Below are 12 crystals that contain caesium with their effective electron mass and minimum direct gap, each calculated with AM05 using SIESTA 5.4.2.

<table>
<tr><th>crystal</th><th>structure</th><th>electron mass (mₑ)</th><th>minimum direct gap (eV)</th></tr>
<tr><td>CsLiCrO4</td><td>F-43m</td><td>3.106</td><td>3.0</td></tr>
<tr><td>Cs2GeSnCl6</td><td>Pm</td><td>2.961</td><td>3.3</td></tr>
<tr><td>CsClO3</td><td>R3m</td><td>1.454</td><td>4.9</td></tr>
<tr><td>Cs2PNO6</td><td>Pm</td><td>1.227</td><td>3.1</td></tr>
<tr><td>CsNaSeO4</td><td>P-3m1</td><td>0.571</td><td>3.1</td></tr>
<tr><td>CsLi2CuO2</td><td>I4/mmm</td><td>0.523</td><td>2.6</td></tr>
<tr><td>CsF</td><td>rock salt</td><td>0.409</td><td>5.8</td></tr>
<tr><td>CsCu2I3</td><td>Cmcm</td><td>0.286</td><td>2.1</td></tr>
<tr><td>CsPbIF2</td><td>P4/mmm</td><td>0.232</td><td>2.0</td></tr>
<tr><td>CsPbI3</td><td>I4/mcm</td><td>0.185</td><td>1.5</td></tr>
<tr><td>CsK2P</td><td>Heusler</td><td>0.160</td><td>1.2</td></tr>
<tr><td>CsGeBr3</td><td>cubic perovskite</td><td>0.102</td><td>0.5</td></tr>
</table>

- Crystals with a larger effective electron mass tend to have a larger minimum direct gap as well, though not in every case.
- Compared with CsF, CsLiCrO4 has a larger effective electron mass (3.106 mₑ against 0.409 mₑ) and still a minimum direct gap that is smaller (3.0 eV against 5.8 eV).
- The minimum direct gap ranges from 0.5 eV for CsGeBr3 to 5.8 eV for CsF.